# Density of states near the Fermi level, maximum shift of a host atom and defect formation energy of point defects in crystals that contain hafnium

Calculations with LDA in VASP 6.6.1 give the density of states near the Fermi level, maximum shift of a host atom and defect formation energy of the 10 point defects in crystals that contain hafnium listed here.

```
crystal,crystal structure,defect,DOS within 0.4 eV of the Fermi level (states/eV per atom),max. shift of a host atom (Å),defect formation energy (eV)
HfTiN2,P4/mmm,"Ti-on-Hf antisite, cell of 32 atoms",0.4,0.04,0.05
Hf3Cu4Ge2,P-62m,"C interstitial, cell of 28 atoms",0.3,0.28,0.49
HfTiSi2,Pmc2_1,"Ti vacancy (site 1 of 2), cell of 31 atoms",0.4,0.10,3.51
ZrHfN2,P-3m1,"N vacancy (next to 3 Hf and 3 Zr), cell of 31 atoms",0.3,0.06,4.25
HfTiC2,R-3m,"Ti-on-Hf antisite, cell of 28 atoms",0.2,0.05,0.30
HfTi2CN2,P-3m1,"Hf vacancy, cell of 23 atoms",0.2,0.08,4.12
Hf3TiC4,R-3m,"Hf vacancy (site 1 of 2), cell of 31 atoms",0.3,0.08,9.98
ZrHfCN,R3m,"H interstitial, cell of 29 atoms",0.2,0.09,1.00
Hf2Al3Au,R-3m,"Hf-on-Al antisite, cell of 24 atoms",0.6,0.10,1.24
Hf3Si3P8,Imm2,"P vacancy (site 3 of 4), cell of 27 atoms",0.4,0.87,0.21
```

Of the crystals in the table, the Hf vacancy in Hf3TiC4 has the highest defect formation energy at 9.98 eV, and the Ti-on-Hf antisite in HfTiN2 has the lowest, at 0.05 eV. In this table, the defect formation energy and the density of states near the Fermi level show no clear relation to each other.